Table of volume per atom and effective electron mass for crystals that contain indium

Using r2SCAN in VASP, we calculate the volume per atom and effective electron mass for each of 15 crystals that contain indium. The table shows the values.

```
crystal                volume per atom (Å³)  electron mass (mₑ)
AlInPO5 (P1)                           11.5               1.098
Na4InBH8Cl2O8 (P-4m2)                  11.5               0.531
In2B3P2N3 (Cm)                         11.8               0.494
Al3InO6 (C2/m)                         10.7               0.368
Al5In3P8 (P3m1)                        22.3               0.366
InSbO4 (P3_121)                        16.6               0.344
YAl4InN6 (Cm)                          12.1               0.311
InB2PN2 (P3m1)                         11.1               0.227
YInN2 (C2/m)                           13.7               0.191
AlInCd2O5 (P6_3/mmc)                   13.7               0.176
YGaIn4N6 (Cm)                          15.3               0.132
Ga4In2AsP5 (Cm)                        22.4               0.118
InAg2BSe4 (I-4)                        23.5               0.113
GaIn2AsP2 (Cc)                         24.6               0.067
Ga3In3As5P (Pmm2)                      25.1               0.034
```

Of all entries, Ga3In3As5P shows the largest volume per atom (25.1 Å³) and Al3InO6 the smallest volume per atom (10.7 Å³). In most cases, a larger volume per atom goes with a smaller effective electron mass. Al5In3P8 and YInN2 go against this tendency. The volume per atom of Al5In3P8 is larger (22.3 Å³ against 13.7 Å³), yet its effective electron mass is larger (0.366 mₑ against 0.191 mₑ). Averaged over the 3 crystals that contain arsenic, the volume per atom is 24.0 Å³, against 14.5 Å³ for the remaining crystals.